## The electron affinity, ionisation energy and minimum direct gap of films that contain scandium

For this report, the electron affinity, ionisation energy and minimum direct gap of 7 films that contain scandium were calculated with HSE06 using the unnamed code, and the results are collected in the following table. The geometries were not relaxed as part of these calculations, but had been relaxed beforehand with r2SCAN.

```
crystal,crystal structure,film,electron affinity (eV),ionisation energy (eV),minimum direct gap (eV)
Sc2BiP(11-20),P6_3/mmc,5.7 Å,4.1,4.41,0.37
ScInN2(11-20),R-3m,8.2 Å,3.4,4.31,0.91
YSc4N5(100),C2/m,18.8 Å,3.1,4.28,1.19
ScInCu2O4(11-20),P-3m1,8.1 Å,3.2,4.91,1.76
Sc2GaN3(100),Cmc2_1,5.4 Å,1.8,3.67,1.89
ScGaCu2O4(11-20),P-3m1,7.7 Å,2.6,4.94,2.37
Sc2InN3(010),Immm,9.2 Å,2.2,4.53,2.58
```

The electron affinity and the minimum direct gap appear to be inversely linked, since a larger electron affinity generally comes with a smaller minimum direct gap in this set. When ScInCu2O4(11-20) and YSc4N5(100) are compared, the tendency is reversed: ScInCu2O4(11-20) has the larger electron affinity, 3.2 eV against 3.1 eV, yet its minimum direct gap is larger, 1.76 eV against 1.19 eV.